# Data set of crystals that contain titanium: formation energy, elastic constant C11, elastic constant C12 and elastic constant C44

Here you will find 8 crystals that contain titanium, each with its formation energy, elastic constant C11, elastic constant C12 and elastic constant C44. None of these values are measured. They come from PW91 calculations run in SIESTA.

| crystal | formation energy (eV/atom) | C11 (GPa) | C12 (GPa) | C44 (GPa) |
|---|---|---|---|---|
| Ti3Au (Cu3Au type) | −0.242 | 161.32 | 119 | 28.57 |
| Li2TiWO6 (R3) | −2.564 | 220.45 | 96 | 27.12 |
| BaTiO3 (cubic perovskite) | −3.303 | 290.59 | 104 | 126.43 |
| TiWCN (R3m) | −0.842 | 530.19 | 165 | 160.34 |
| BaCaTi2O6 (P4mm) | −3.359 | 303.40 | 73 | 10.81 |
| Ti2Pt2SiGe (P-4m2) | −0.896 | 262.79 | 99 | 84.45 |
| SrTi2PbO6 (Fm-3m) | −2.967 | 319.11 | 116 | 112.39 |
| NaTiO3 (P4mm) | −2.401 | 141.49 | 48 | 3.78 |

The elastic constant C44 ranges from 3.78 GPa for NaTiO3 to 160.34 GPa for TiWCN. Across the table, a higher elastic constant C44 tends to go with a higher elastic constant C12. BaTiO3 and Ti3Au are an example where the tendency fails: the elastic constant C44 of BaTiO3 is higher (126.43 GPa against 28.57 GPa), and still its elastic constant C12, 104 GPa, is lower than the 119 GPa found for Ti3Au.